Below are 9 crystals of 5 elements with their effective electron mass, volume per atom, formation energy and band gap. All values were calculated with PBEsol in VASP 6.6.1.

| crystal | electron mass (mₑ) | volume per atom (Å³) | formation energy (eV/atom) | band gap (eV) |
|---|---|---|---|---|
| Sc3AlGaBN6 (Cm) | 0.667 | 11.5 | -1.2405 | 1.87 |
| Ca2MgSb2H4O10 (P-1) | 0.458 | 11.4 | -1.8682 | 2.70 |
| MgTiAlInN4 (P3m1) | 0.792 | 12.0 | -0.8263 | 0.38 |
| LaYSiGeO7 (P1) | 0.493 | 14.1 | -2.9937 | 4.33 |
| La2Y2Sc3AlO12 (P-4) | 0.890 | 12.0 | -3.5004 | 3.23 |
| Rb4SrMgZn2F12 (I4/mmm) | 0.538 | 15.3 | -2.9436 | 4.63 |
| Y3ZnTlAs2P2 (Cmm2) | 0.685 | 30.1 | -0.7260 | 0.82 |
| Na8Tl2Br2ClF7 (Pm) | 0.731 | 17.7 | -2.1345 | 0.73 |
| Zr2Hf2Si3GeO16 (P-4m2) | 1.481 | 11.0 | -3.1364 | 4.71 |

The band gap is largest for Zr2Hf2Si3GeO16, at 4.71 eV, and smallest for MgTiAlInN4, at 0.38 eV. The table suggests that the band gap tends to be smaller in crystals whose formation energy is higher, at least as a rule. There are exceptions, such as Sc3AlGaBN6 compared with Na8Tl2Br2ClF7. The formation energy is higher for Sc3AlGaBN6, at -1.2405 eV/atom rather than -2.1345 eV/atom, and yet the band gap is larger, at 1.87 eV rather than 0.73 eV.

Measured band gaps are usually larger than those calculated with PBEsol. Whether all of these crystals can be made is not something calculations like these can settle. Some of them exist only on paper.